Calculated density and volume per atom for crystals of space group Pmm2 that contain nitrogen

Below are 11 crystals of space group Pmm2 that contain nitrogen. For each, the table gives density and volume per atom as calculated with PET-OMat-S in UPET 0.3.1.

| crystal | density (g/cm³) | volume per atom (Å³) |
|---|---|---|
| Ta2NbRuN4 | 11.7 | 10.82 |
| Sc2AlInN4 | 5.3 | 11.21 |
| TaVN2 | 11.0 | 9.85 |
| NbMoN2 | 8.5 | 10.61 |
| YSc3AlInN6 | 5.2 | 11.93 |
| HfTaNb2N4 | 11.3 | 11.04 |
| Y2ScAsN4 | 4.7 | 15.61 |
| TaMoN2 | 12.0 | 10.56 |
| TaNb3N4 | 9.7 | 11.07 |
| VMoN2 | 7.7 | 9.42 |
| Ga4AsN3 | 5.8 | 14.09 |

The density of TaMoN2 is 12.0 g/cm³, the highest here. The density of Y2ScAsN4 is 4.7 g/cm³, the lowest here. The volume per atom mostly runs against the density. A higher density tends to mean a smaller volume per atom. Compare Ta2NbRuN4 with VMoN2. Ta2NbRuN4 has the higher density (11.7 g/cm³ against 7.7 g/cm³), but its volume per atom is larger (10.82 Å³ against 9.42 Å³). Density is mean atomic mass over volume per atom. Ta2NbRuN4 has the larger volume per atom, but its mean atomic mass of 76 u exceeds the 44 u of VMoN2 by enough to make it denser. Down one group: VMoN2 7.7 g/cm³, NbMoN2 8.5 g/cm³, TaMoN2 12.0 g/cm³. The density rises at each step. Some of these crystals exist only on paper. Calculations of this kind cannot tell which ones can be made.